For each of 12 crystals that contain zirconium, the workflow calculated the Young's modulus, Poisson's ratio, Debye temperature and volume per atom with MACE-MPA-0, using MACE. The results are collected in the following table.

| crystal | structure | Young's modulus (GPa) | Poisson's ratio | elastic Debye temperature (K) | volume per atom (Å³) |
|---|---|---|---|---|---|
| Zr2V2SeS7 | Cm | 51.4 | 0.27 | 275.45 | 21.26 |
| ZrHf2TiC2N2 | P4/mmm | 462.4 | 0.22 | 640.50 | 11.69 |
| ZrMoSi4 | P2 | 273.4 | 0.26 | 593.79 | 14.98 |
| ZrCrMoN3 | P3m1 | 198.2 | 0.35 | 479.87 | 10.36 |
| ZrHfV2S8 | P1 | 83.2 | 0.34 | 323.44 | 18.10 |
| Ba3Zr2HfO9 | Cmmm | 223.6 | 0.26 | 487.74 | 15.24 |
| Zr2TiMo2N5 | R-3m | 242.6 | 0.33 | 525.70 | 11.05 |
| ZrHf5C6 | C2/m | 487.1 | 0.21 | 589.05 | 12.68 |
| Zr2Hf3CN4 | R3m | 379.1 | 0.26 | 537.78 | 12.02 |
| Zr3Hf2C5 | R-3m | 468.9 | 0.22 | 654.00 | 12.97 |
| Zr2HfCN2 | P3m1 | 402.6 | 0.24 | 606.31 | 12.28 |
| ZrPtGe2 | Pmma | 126.7 | 0.33 | 277.98 | 17.73 |

As a broad tendency, the crystals with a higher Young's modulus are the ones with a lower Poisson's ratio, though not in every case. The tendency does not hold for ZrCrMoN3 and Zr2V2SeS7. Here the crystal with the higher Young's modulus is ZrCrMoN3 (198.2 GPa against 51.4 GPa), but the Poisson's ratio of ZrCrMoN3 (0.35) is higher than that of Zr2V2SeS7 (0.27).